Table of Poisson's ratio, bulk modulus and transverse speed of sound for crystals that contain nitrogen

The table lists the Poisson's ratio, bulk modulus and transverse speed of sound of 7 crystals that contain nitrogen, calculated with HSE06 in the unnamed plane-wave code.

```
crystal  structure  Poisson's ratio  bulk modulus (GPa)  transverse speed of sound (km/s)
GaN      rock salt            0.230               250.6                              4.71
MgZrN2        P3m1            0.318               180.7                              3.98
TiMoN         Imma            0.320               254.6                              3.75
Ge5SnN8         Pm            0.319               181.3                              3.71
Ti2N2O      Cmc2_1            0.366               111.8                              3.39
Zn3GaN4      P-43m            0.387               147.2                              2.52
Au3N     ReO3 type            0.381               108.0                              1.48
```

Most crystals with a higher transverse speed of sound also show a higher bulk modulus. An exception appears when GaN is compared with TiMoN. With a transverse speed of sound of 4.71 km/s against 3.75 km/s, GaN has the higher transverse speed of sound, while its bulk modulus (250.6 GPa) is lower than that of TiMoN (254.6 GPa). The transverse speed of sound is almost equal for TiMoN and Ge5SnN8, at 3.75 km/s and 3.71 km/s. Their bulk moduli differ clearly, at 254.6 GPa and 181.3 GPa.